This table collects PET-OMAD-S+D3(BJ) results for the lattice parameter c, mean nearest-neighbour distance and formation energy of 7 crystals of space group I-4 that contain nitrogen. I performed the calculations with UPET.

| crystal | c (Å) | mean nearest-neighbour distance (Å) | formation energy (eV/atom) |
|---|---|---|---|
| Si5GeN8 | 6.5350 | 1.74 | -1.096 |
| SiGe5N8 | 6.6670 | 1.80 | -0.408 |
| NaAlSi2N4 | 7.9136 | 1.82 | -1.174 |
| LiAlSi2N4 | 8.1316 | 1.79 | -1.398 |
| AlCuSi2N4 | 8.3020 | 1.80 | -1.114 |
| AlAgSi2N4 | 8.3643 | 1.83 | -0.968 |
| Mg2SiSnN4 | 8.7638 | 1.87 | -0.935 |

- Crystals with a larger lattice parameter c tend to have a larger mean nearest-neighbour distance as well.
- An exception: LiAlSi2N4 has a larger lattice parameter c than SiGe5N8 (8.1316 Å against 6.6670 Å), yet its mean nearest-neighbour distance of 1.79 Å is smaller than the 1.80 Å of SiGe5N8.
- Among the crystals, 4 contain aluminium. Their mean lattice parameter c is 8.1779 Å, compared with 7.3219 Å for the others.
- The lattice parameter c ranges from 6.5350 Å for Si5GeN8 to 8.7638 Å for Mg2SiSnN4.